We report the estimated Vickers hardness and maximum zone-centre phonon frequency without LO shift of 7 crystals that contain gallium. All values were computed with MACE-MPA-0+D3(BJ) in MACE.

| crystal | structure | estimated Vickers hardness (GPa) | max. phonon at Γ, no LO shift (cm⁻¹) |
|---|---|---|---|
| GaAlSb2 | Pmn2_1 | 3.9 | 301.81 |
| Al2GaBSb4 | Pm | 4.1 | 442.44 |
| Al2Ga2Sb3P | Pm | 4.4 | 407.84 |
| Ga5BN6 | R3 | 15.4 | 737.35 |
| Al2GaB2As5 | Imm2 | 5.9 | 457.35 |
| GaBSbP | P3m1 | 6.1 | 447.34 |
| Ga2In2Sb3As | R3m | 3.2 | 213.88 |

The estimated Vickers hardness reaches its maximum of 15.4 GPa for Ga5BN6. Its minimum, 3.2 GPa, belongs to Ga2In2Sb3As. In most cases, the crystals with a higher maximum zone-centre phonon frequency without LO shift also have a higher estimated Vickers hardness. Al2GaBSb4 and Al2Ga2Sb3P run against this trend. Al2GaBSb4 has the higher maximum zone-centre phonon frequency without LO shift (442.44 cm⁻¹ against 407.84 cm⁻¹). Yet its estimated Vickers hardness is lower (4.1 GPa against 4.4 GPa). We separate the 4 crystals that contain boron from the rest. Their mean estimated Vickers hardness is 7.9 GPa, against 3.8 GPa for the others.